## Effective electron mass and minimum direct gap for a set of crystals of four elements

For 10 crystals of four elements, the effective electron mass and minimum direct gap were calculated with PBEsol, using CP2K 2026.2. The values are collected below. These values rest on structures relaxed earlier with r2SCAN. The mean atomic mass needs no calculation of the crystal. It is fixed by the chemical formula. Some of these crystals exist only on paper. Calculations like these do not show which of them can be made.

| crystal | structure | electron mass (mₑ) | mean atomic mass (u) | minimum direct gap (eV) |
|---|---|---|---|---|
| AlGa4InP6 | P3m1 | 0.171 | 50.5 | 0.9 |
| BaTi2SnO7 | Imma | 0.409 | 42.2 | 1.1 |
| LaHfNO2 | Pmma | 0.415 | 72.7 | 1.1 |
| Ca2ScSbO6 | P4/mmm | 0.352 | 34.3 | 1.5 |
| TaNbAg2O6 | R3 | 0.727 | 58.6 | 2.0 |
| ZrTiPb2O6 | Fm-3m | 0.694 | 64.9 | 2.3 |
| SrTa2Bi2O9 | I4/mmm | 0.420 | 72.2 | 2.7 |
| BaSrHf2O6 | Imm2 | 0.540 | 67.8 | 3.8 |
| La3Y3Ta2O14 | C2 | 1.092 | 57.7 | 3.9 |
| SrCaHf2O6 | I-42m | 0.782 | 58.1 | 4.2 |

As a tendency, the crystals with the larger effective electron masses are also those with the larger minimum direct gaps, with some exceptions. One case against the tendency: TaNbAg2O6 has an effective electron mass of 0.727 mₑ and SrTa2Bi2O9 one of 0.420 mₑ, but the minimum direct gap of TaNbAg2O6 (2.0 eV) is smaller than that of SrTa2Bi2O9 (2.7 eV). No crystal here has a minimum direct gap above that of SrCaHf2O6, which is 4.2 eV, and none has one below that of AlGa4InP6, which is 0.9 eV.